The following table summarises calculated change in volume per atom and maximum gap near the Fermi level for 9 point defects in crystals that contain titanium, obtained with r2SCAN in the unnamed plane-wave code.

| crystal | crystal structure | defect | change in volume (%) | max. gap near the Fermi level (eV) |
|---|---|---|---|---|
| ZrTiO4 | Pmc2_1 | N-doped, cell of 24 atoms | 0.63 | 1.98 |
| MgTiNi2Sb2 | I-42d | 25% Te | 0.54 | 0.44 |
| PbTiO3 | P4mm | Sb-doped, +2% biaxial strain in the (001) plane, cell of 40 atoms | -1.02 | 2.37 |
| HfTiPb2O6 | I4mm | In-doped, cell of 40 atoms | 0.00 | 0.85 |
| TiO2 | rutile | 25% La | 28.20 | 1.72 |
| Ti2GaPt2Sb | I-42d | Nb-doped, cell of 24 atoms | 0.56 | 0.90 |
| ThTi2O6 | C2/c | Hf-doped, cell of 36 atoms | 1.43 | 3.69 |
| BaTiO3 | R3m | F-doped, cell of 35 atoms | -1.21 | 2.30 |
| ZrTi2Pb3O9 | Cmm2 | Sb-doped, cell of 30 atoms | 2.95 | 1.76 |

Within this set, the maximum gap near the Fermi level of a crystal gives little indication of its change in volume per atom. The change in volume per atom ranges from -1.21 % for F-doped BaTiO3 to 28.20 % for TiO2 with 25% La.